**Crystals that contain hafnium, maximum atomic spin moments from calculation**

Table contents: maximum atomic spin moments of 9 crystals that contain hafnium, from AM05 calculations performed with SIESTA. Mean atomic masses are derived from the formulae and do not result from the calculations.

```
crystal              mean atomic mass (u)  max. spin moment of an atom (μB)
HfCo2 (cubic Laves)                    99                               0.0
Hf2TiNbO8 (C2/m)                       52                               0.1
HfTi2VN4 (P2/m)                        48                               0.2
HfTiTaNbO8 (P-1)                       52                               0.3
HfTiV2S8 (Cmm2)                        49                               0.4
HfTiWMoO8 (Pm)                         53                               0.9
HfTiV2O8 (Cmm2)                        38                               1.0
HfTiV2Se8 (Cmm2)                       80                               1.2
Sr2HfRuO6 (I4/m)                       55                               1.3
```

The data give no consistent trend linking mean atomic mass to maximum atomic spin moment. Moving down the group, the maximum atomic spin moment varies non-monotonically (HfTiV2O8 1.0 μB, HfTiV2S8 0.4 μB, HfTiV2Se8 1.2 μB). The maximum atomic spin moment of Sr2HfRuO6, 1.3 μB, is the maximum of the set. The minimum, 0.0 μB, belongs to HfCo2.